# Distance to the site's neighbours and change in volume per atom for point defects in crystals that contain tantalum

This memo covers 13 point defects in crystals that contain tantalum. Their distance to the site's neighbours and change in volume per atom were calculated with SevenNet using SevenNet-0+D3(BJ), and the results are tabulated below.

```
crystal     crystal structure                      defect  mean distance to neighbours (Å)  change in volume (%)
Ta2PdBr3N3                 Cm  Te-doped, cell of 27 atoms                           2.8097                  0.13
NaLiTaNbO6                 R3  Ca-doped, cell of 40 atoms                           2.3971                  0.78
ScTa2AlO8                Imm2   P-doped, cell of 36 atoms                           2.3641                  2.17
TaGaO4                   P2/c                     6.25% S                           2.2807                  4.20
Sc2TaNbO8                  P2  Cd-doped, cell of 24 atoms                           2.2696                  3.32
TaNb2N3                    Cm  Hf-doped, cell of 36 atoms                           2.2346                  0.50
LiTaO3                    R3c  Zn-doped, cell of 70 atoms                           2.1670                  0.69
LuTa2InO8                  P2  Sc-doped, cell of 48 atoms                           2.1402                 −0.70
YScTa2O8                   P2  Hf-doped, cell of 48 atoms                           2.1126                 −0.11
TaNbO5                     Pm   F-doped, cell of 28 atoms                           2.0450                  0.50
K2TaNbO6                  R3m  Ti-doped, cell of 40 atoms                           2.0250                 −0.59
Li2TaNbO6                  R3  Ti-doped, cell of 40 atoms                           1.9940                 −0.81
Ta2O5                    Cmmm  Ti-doped, cell of 28 atoms                           1.9906                 −0.60
```

The change in volume per atom ranges from −0.81 % for Ti-doped Li2TaNbO6 to 4.20 % for TaGaO4 with 6.25% S. On the whole, crystals with a larger distance to the site's neighbours also have a larger change in volume per atom.

This does not hold for every pair. Te-doped Ta2PdBr3N3 has the larger distance to the site's neighbours (2.8097 Å against 2.2696 Å for Cd-doped Sc2TaNbO8), yet its change in volume per atom is smaller: 0.13 % against 3.32 %. The comparison of Ca-doped NaLiTaNbO6 with TaGaO4 with 6.25% S also runs counter to the pattern. The distance to the site's neighbours is larger for Ca-doped NaLiTaNbO6 (2.3971 Å against 2.2807 Å), whereas the change in volume per atom of Ca-doped NaLiTaNbO6 is smaller (0.78 % against 4.20 %). The 3 crystals that contain scandium have a mean change in volume per atom of 1.79 %, against 0.41 % for the remainder.